## Calculated maximum atomic spin moment and gap between filled and empty levels of point defects in crystals that contain oxygen

Given below: maximum atomic spin moment and gap between filled and empty levels of 11 point defects in crystals that contain oxygen. All values were calculated with WC, using Quantum ESPRESSO. The geometries used here come from a relaxation with PBEsol.

| crystal | crystal structure | defect | max. spin moment of an atom (μB) | gap between filled and empty levels (eV) |
|---|---|---|---|---|
| HfO2 | P2_1/c | 12.5% F | 0.080 | 0.090 |
| La2Si3N4O3 | P-42_1m | 16.7% B | 0.121 | 0.000 |
| SiCO4 | P2_1 | Ga-doped, cell of 24 atoms | 0.169 | 0.000 |
| TiO2 | Pbcn | P-doped, cell of 24 atoms | 0.208 | 0.029 |
| Si2N2O | Cmc2_1 | 16.7% P | 0.315 | 0.821 |
| Ta3NbO10 | Amm2 | Nb interstitial, cell of 29 atoms | 0.328 | 0.045 |
| SnO2 | P4_2/mnm | F interstitial, cell of 25 atoms | 0.340 | 0.566 |
| Hf3GeO8 | P-4m2 | Hf vacancy (site 2 of 2), cell of 23 atoms | 0.351 | 0.025 |
| MgZnO2 | P4/mmm | F interstitial, cell of 33 atoms | 0.565 | 0.634 |
| Ta2O5 | Cmmm | 10% N | 0.578 | 0.463 |
| HfGeO4 | I4_1/a | Hf vacancy, cell of 23 atoms | 0.639 | 0.000 |

For the 3 crystals that contain hafnium, the gap between filled and empty levels averages 0.038 eV. For the remaining crystals it averages 0.320 eV. No clear link between gap between filled and empty levels and maximum atomic spin moment is visible here.